The table below lists the maximum shift of a host atom and outward shift of the neighbours of 16 point defects in crystals that contain fluorine, all calculated with MACE-MPA-0 in MACE 0.3.16.

| crystal | crystal structure | defect | max. shift of a host atom (Å) | mean outward shift of neighbours (Å) |
|---|---|---|---|---|
| ZrPbS2F2 | – | Pb-on-Zr antisite, sheet, cell of 24 atoms | 1.9 | 0.537 |
| RbMnF3 | cubic perovskite | Mn vacancy, cell of 29 atoms | 0.3 | 0.304 |
| CsHF2 | I4/mcm | Cs vacancy, cell of 31 atoms | 0.5 | 0.256 |
| CsHgF3 | P4/mmm | Hg vacancy, −1.2% biaxial strain in the (001) plane, cell of 29 atoms | 0.4 | 0.244 |
| MnZnF4 | Cmmm | Mn vacancy, cell of 23 atoms | 0.3 | 0.172 |
| ZrMnF6 | Fm-3m | Mn vacancy, cell of 31 atoms | 0.1 | 0.093 |
| AlGaF6 | P4/mmm | Al vacancy, cell of 31 atoms | 0.1 | 0.087 |
| MnCoF4 | Cmm2 | Mn-on-Co antisite, cell of 24 atoms | 0.1 | 0.044 |
| CsRbGeF6 | F-43m | Cs-on-Rb antisite, cell of 36 atoms | 0.0 | 0.035 |
| AlPbS2F | P4/mmm | Pb vacancy, cell of 29 atoms | 0.3 | -0.002 |
| ZrVF6 | Fm-3m | Zr-on-V antisite, cell of 32 atoms | 0.1 | -0.030 |
| K2MgZnF6 | Fm-3m | Mg-on-K antisite, cell of 30 atoms | 0.4 | -0.073 |
| SrZnSbF | P4/nmm | Zn-on-Sb antisite, cell of 32 atoms | 0.1 | -0.147 |
| CsCaF3 | cubic perovskite | Ca-on-Cs antisite, cell of 35 atoms | 0.6 | -0.160 |
| KCaCO3F | P-6m2 | O vacancy, cell of 27 atoms | 0.3 | -0.258 |
| BaPdF4 | I4/mcm | Pd vacancy, cell of 23 atoms | 2.8 | -0.289 |

The outward shift of the neighbours ranges from -0.289 Å for the Pd vacancy in BaPdF4 to 0.537 Å for the Pb-on-Zr antisite in ZrPbS2F2. Comparing the outward shift of the neighbours with the maximum shift of a host atom across the table reveals no clear trend.